### Crystals of space group Pm: bulk modulus, minimum optical phonon frequency and Young's modulus

I calculated the bulk modulus, minimum optical phonon frequency and Young's modulus of 6 crystals of space group Pm with MACE-MPA-0 in MACE 0.3.16, and the table below lists the results.

```
crystal      bulk modulus (GPa)  min. optical phonon at Γ (cm⁻¹)  Young's modulus (GPa)
TaPt4MoSi6                192.5                               44                  229.3
Mn2ZnCdS4                  50.2                               50                   40.8
HfTi2TaO8                 173.3                               62                  205.9
Mg3CdO4                    97.3                               84                   94.6
IrRu3Si4                  214.1                               93                  301.5
Co2Pd2Si3Ge               153.9                              106                  167.5
```

In this set the Young's modulus is lowest for Mn2ZnCdS4 (40.8 GPa) and highest for IrRu3Si4 (301.5 GPa). There is no exception here: the bulk modulus and the Young's modulus put the crystals in the same order. I get a mean Young's modulus of 232.8 GPa for the 3 crystals that contain silicon and 113.8 GPa for the remaining ones.